Longitudinal speed of sound and volume per atom of crystals that contain zinc

Using LAMMPS with Stillinger-Weber, we calculated the longitudinal speed of sound and volume per atom of 10 crystals that contain zinc. The table summarises these values.

| crystal | structure | longitudinal speed of sound (km/s) | volume per atom (Å³) |
|---|---|---|---|
| Zn3CdSeS3 | R3m | 5.35 | 21.8 |
| ZnCd2S3 | P3m1 | 5.23 | 23.0 |
| Zn3CdHgS5 | R3m | 4.97 | 21.7 |
| Zn7CdTe4Se2S2 | Pm | 4.77 | 25.4 |
| Zn2CdTeSe2 | P3m1 | 4.23 | 26.2 |
| ZnCdHg4S6 | Cm | 3.90 | 24.1 |
| ZnCd7Te4Se2S2 | Pm | 3.89 | 29.2 |
| Zn4CdTe4Se | Imm2 | 3.86 | 28.2 |
| Zn5Hg2Te6Se | Imm2 | 3.51 | 28.9 |
| Zn3CdHg2Te6 | Cm | 3.34 | 31.0 |

There is a general tendency for the longitudinal speed of sound to be lower in crystals whose volume per atom is larger. An exception appears with Zn3CdSeS3 and Zn3CdHgS5. The longitudinal speed of sound of Zn3CdSeS3 is higher (5.35 km/s, against 4.97 km/s for Zn3CdHgS5), even though Zn3CdSeS3 has the larger volume per atom (21.8 Å³, against 21.7 Å³). Among these crystals, Zn3CdHg2Te6 has the largest volume per atom, at 31.0 Å³, and Zn3CdHgS5 the smallest volume per atom, at 21.7 Å³.